Table of mean nearest-neighbour distance and minimum direct gap for sheets that contain tellurium

The table below lists the mean nearest-neighbour distance and minimum direct gap of 12 sheets that contain tellurium, calculated with rSCAN in VASP.

| crystal | mean nearest-neighbour distance (Å) | minimum direct gap (eV) |
|---|---|---|
| Sc3BiTe3Se3 | 2.752 | 1.50 |
| InBiTe2S | 2.879 | 1.25 |
| InBiTe2Se | 2.964 | 1.18 |
| BiSbTe3 | 3.068 | 1.17 |
| InSbTe2S | 2.851 | 1.17 |
| BiSb3Te3Se3 | 2.894 | 1.07 |
| InSbTe2Se | 2.904 | 1.05 |
| In3BiTe3Se3 | 2.777 | 0.84 |
| BiAs3Te3Se3 | 2.677 | 0.83 |
| SbAsTe2Se | 2.863 | 0.73 |
| GeBi2Te3Se | 2.989 | 0.61 |
| GeSb2Te3Se | 2.937 | 0.57 |

No clear relation between mean nearest-neighbour distance and minimum direct gap is seen in this table. The minimum direct gap of InSbTe2S (1.17 eV) and that of SbAsTe2Se (0.73 eV) differ clearly, even though their mean nearest-neighbour distance is almost the same (2.851 Å and 2.863 Å).